**Crystals that contain arsenic: minimum direct gap and effective hole mass**

This entry covers 9 crystals that contain arsenic. Their minimum direct gap and effective hole mass come from r2SCAN calculations run in VASP 6.6.1. The structures used here come from an earlier relaxation with PBE. Unlike the other columns, the mean atomic mass is not computed but simply read off from the formula.

| crystal | structure | mean atomic mass (u) | minimum direct gap (eV) | hole mass (mₑ) |
|---|---|---|---|---|
| AlGaSbAs | R3m | 73.3 | 0.673 | 0.1 |
| Al2Ga2SbAs3 | Cm | 67.5 | 0.949 | 0.1 |
| GaAl3As4 | P-43m | 56.3 | 1.549 | 0.2 |
| Cu6Hg3As4S12 | R3 | 66.7 | 0.448 | 0.3 |
| Al3AsP2 | Imm2 | 36.3 | 1.942 | 0.3 |
| Na3Li3As2 | P3m1 | 30.0 | 1.231 | 0.4 |
| AlAsO3 | R3m | 30.0 | 4.907 | 1.5 |
| SnAs2S4 | Pnma | 56.7 | 0.919 | 1.5 |
| Sc2AsPO8 | I-4m2 | 27.0 | 4.458 | 3.3 |

As a rule, the mean atomic mass goes down as the minimum direct gap goes up, though not in every case. Al3AsP2 and Na3Li3As2 go against this: Al3AsP2 has a minimum direct gap of 1.942 eV and Na3Li3As2 one of 1.231 eV, but the mean atomic mass is 36.3 u for Al3AsP2 and 30.0 u for Na3Li3As2, so that of Al3AsP2 is higher. The minimum direct gap ranges from 0.448 eV for Cu6Hg3As4S12 up to 4.907 eV for AlAsO3.